Calculated distance to the site's neighbours and change in volume per atom of point defects in crystals that contain copper

Data: distance to the site's neighbours and change in volume per atom of 10 point defects in crystals that contain copper, each value calculated in MACE with MACE-MPA-0.

```
crystal      crystal structure                                                               defect  mean distance to neighbours (Å)  change in volume (%)
CsCuO                     Cmcm                                                              8.33% F                           1.9813                   0.4
ZnCu2SiS4               Pmn2_1                                           Ge-doped, cell of 32 atoms                           2.2681                   0.9
Cu2ZnSnS4                I-42m                                           Ta-doped, cell of 32 atoms                           2.3327                  −0.4
ZnCuAgSnSe4                I-4                                           Ge-doped, cell of 32 atoms                           2.4621                  −1.3
Cu                         fcc                                           Co-doped, cell of 27 atoms                           2.5627                  −0.4
Al2Cu             antifluorite                                           Zn-doped, cell of 24 atoms                           2.5749                   1.0
Al2CuAsSe2               I-4m2                                           Bi-doped, cell of 30 atoms                           2.6776                   2.3
Cu2AgPt                   Pmm2                                                             12.5% Mn                           2.7318                   1.2
Al2CuIr                   Cmme  Cd-doped, +1.2% biaxial strain in the (010) plane, cell of 32 atoms                           2.7733                   1.3
Cu2HgSnTe4               I-42m                                           Bi-doped, cell of 32 atoms                           3.0156                   1.1
```

The change in volume per atom ranges from −1.3 % for Ge-doped ZnCuAgSnSe4 to 2.3 % for Bi-doped Al2CuAsSe2. In most cases, a crystal whose distance to the site's neighbours is larger also has a larger change in volume per atom. Compare Ge-doped ZnCuAgSnSe4 with CsCuO with 8.33% F: the distance to the site's neighbours is 2.4621 Å and 1.9813 Å, so Ge-doped ZnCuAgSnSe4 has the larger distance to the site's neighbours. The change in volume per atom of Ge-doped ZnCuAgSnSe4 (−1.3 %) is nevertheless smaller than that of CsCuO with 8.33% F (0.4 %). Of the crystals in the table, 3 contain aluminium. Their mean change in volume per atom is 1.5 %, against 0.2 % for the remaining ones.